**Calculated distance to the site's neighbours, maximum gap near the Fermi level and change in volume per atom of point defects in crystals that contain potassium**

For 13 point defects in crystals that contain potassium, the table gives the distance to the site's neighbours, maximum gap near the Fermi level and change in volume per atom as calculated with PBEsol in the unnamed code.

```
crystal,crystal structure,defect,mean distance to neighbours (Å),max. gap near the Fermi level (eV),change in volume (%)
KTaO3,cubic perovskite,"F-doped, cell of 35 atoms",2.20,2.2,0.7
K3TaO8,I-42m,"Sr-doped, cell of 24 atoms",2.51,1.7,-1.3
KLuS2,C2/m,"11.1% Hf, −1.5% biaxial strain in the (10-10) plane",2.58,1.9,-1.0
K4Br3Cl,Im-3m,"O-doped, cell of 32 atoms",3.21,2.7,-2.0
KNbO3,Amm2,"F-doped, cell of 40 atoms",2.20,1.6,-0.4
K2BrClO6,R3m,"I-doped, cell of 40 atoms",1.83,3.6,0.6
K4ZnP2,R-3m,"Ag-doped, +3% biaxial strain in the (0001) plane, cell of 28 atoms",2.33,0.7,0.9
KAgO,I4/mmm,"Mn-doped, cell of 36 atoms",1.84,0.7,-0.1
K2PdCl4,P4/mmm,"Na-doped, cell of 28 atoms",3.08,1.9,-2.2
KLaHf2O6,I-42m,"Sc-doped, cell of 40 atoms",2.06,3.8,-1.5
KCl,Immm,"S-doped, −1% biaxial strain in the (110) plane, cell of 32 atoms",3.16,3.7,0.7
K2CO3,C2/c,12.5% B,1.37,3.8,0.6
KBi2SbO6,R3,"As-doped, cell of 40 atoms",1.88,2.6,-1.5
```

In this set, the distance to the site's neighbours does not follow the maximum gap near the Fermi level in any clear way.